The table lists the band gap and volume per atom of 18 crystals of space group F-43m that contain oxygen, which we calculate with r2SCAN in VASP.

\begin{tabular}{lrr}
\hline
crystal & band gap (eV) & volume per atom (Å³) \\
\hline
NaNbSnBiO6 & 0.000 & 14.314 \\
BaNaNbBiO6 & 0.000 & 14.661 \\
SrLaTiFeO6 & 0.846 & 12.034 \\
NaLaTaFeO6 & 0.885 & 12.244 \\
CsLaTaFeO6 & 1.087 & 13.244 \\
SiPbO4 & 1.284 & 24.433 \\
SiSn6O8 & 1.728 & 18.528 \\
KLaMgMoO6 & 2.324 & 12.227 \\
BaSrCaMoO6 & 2.472 & 14.483 \\
BaSrZrTiO6 & 2.858 & 13.431 \\
BaSrHfTiO6 & 2.906 & 13.262 \\
NaLaHfTiO6 & 2.906 & 12.545 \\
KLaMgWO6 & 3.043 & 12.327 \\
BaSrNbAlO6 & 3.455 & 12.257 \\
BaSrZrHfO6 & 3.991 & 14.370 \\
BeWO4 & 5.103 & 20.024 \\
ZrSiO4 & 5.435 & 23.361 \\
SiCO4 & 6.284 & 13.235 \\
\hline
\end{tabular}

- In this table, the band gap and the volume per atom show no clear relation.
- The mean volume per atom reaches 19.889 Å³ among the 4 crystals that contain silicon and 13.673 Å³ among the rest.
- The volume per atom reaches its maximum for SiPbO4 (24.433 Å³) and its minimum for SrLaTiFeO6 (12.034 Å³).